Calculated mean nearest-neighbour distance and band gap for a set of single layers that contain chlorine

Here we give the mean nearest-neighbour distance and band gap for 15 single layers that contain chlorine. These are calculated values, obtained with PBEsol in GPAW.

| crystal | mean nearest-neighbour distance (Å) | band gap (eV) |
|---|---|---|
| SbTeCl | 2.88 | 1.6 |
| Bi2Br3Cl3 | 2.77 | 3.1 |
| YCl | 2.74 | 0.0 |
| AgBiCl4 | 2.69 | 1.6 |
| Hf2PSeSCl | 2.54 | 0.2 |
| InCl3 | 2.53 | 4.0 |
| YBiCl2O2 | 2.50 | 3.7 |
| CaMg4ZnCl12 | 2.49 | 4.9 |
| CoCl2 | 2.39 | 0.0 |
| HgGeCl6 | 2.36 | 2.5 |
| GaTeCl | 2.35 | 2.3 |
| VFeCl6 | 2.34 | 0.0 |
| Zr4BrN4Cl3 | 2.29 | 1.8 |
| Hf4BrN4Cl3 | 2.28 | 2.0 |
| Ti4BrN4Cl3 | 2.15 | 0.5 |

The band gap and the mean nearest-neighbour distance appear to vary independently here. Ti4BrN4Cl3 and SbTeCl mark the lower and upper limits of the mean nearest-neighbour distance, with 2.15 Å and 2.88 Å respectively.